**Density of states near the Fermi level and net spin moment per atom of crystals that contain nickel**

Using SIESTA and vdW-DF-cx, the density of states near the Fermi level and net spin moment per atom were calculated for 11 crystals that contain nickel. The results are tabulated below. Structural relaxation was carried out beforehand with PBE, and the resulting structures were used without further change.

| crystal | DOS within 0.2 eV of the Fermi level (states/eV per atom) | net moment per atom (μB) |
|---|---|---|
| Mn3Co2Ni (P-3m1) | 0.75 | 2.178 |
| Fe3Ni2 (Immm) | 0.87 | 1.798 |
| FeNi (P2/m) | 0.82 | 1.624 |
| Mn2NiAuSb2 (R3m) | 0.23 | 1.496 |
| Fe3Ni4Hg (Pmmm) | 0.81 | 1.295 |
| MnNi3 (Cu3Au type) | 1.15 | 1.134 |
| CoNiPt (P2/m) | 1.19 | 0.936 |
| NiPd (Pmmn) | 1.68 | 0.511 |
| Co2NiRu3 (P-3m1) | 1.40 | 0.504 |
| CoNiCuSn (P2_1/m) | 1.01 | 0.306 |
| TiAlCoNi (P4mm) | 0.96 | 0.000 |

The net spin moments per atom range from 0.000 μB for TiAlCoNi to 2.178 μB for Mn3Co2Ni. The densities of states near the Fermi level and net spin moments per atom broadly run against each other: where the density of states near the Fermi level is higher, the net spin moment per atom is mostly smaller.

The trend does not hold for CoNiPt and TiAlCoNi. Although the density of states near the Fermi level of CoNiPt is higher (1.19 states/eV per atom compared with 0.96 states/eV per atom), its net spin moment per atom of 0.936 μB is larger than the 0.000 μB of TiAlCoNi. A further exception is Fe3Ni2 compared with Mn2NiAuSb2: the density of states near the Fermi level of Fe3Ni2 is higher (0.87 states/eV per atom against 0.23 states/eV per atom), yet its net spin moment per atom is larger (1.798 μB against 1.496 μB). Splitting the table by whether the crystals contain manganese gives mean net spin moments per atom of 1.603 μB for those 3 and 0.872 μB for the rest.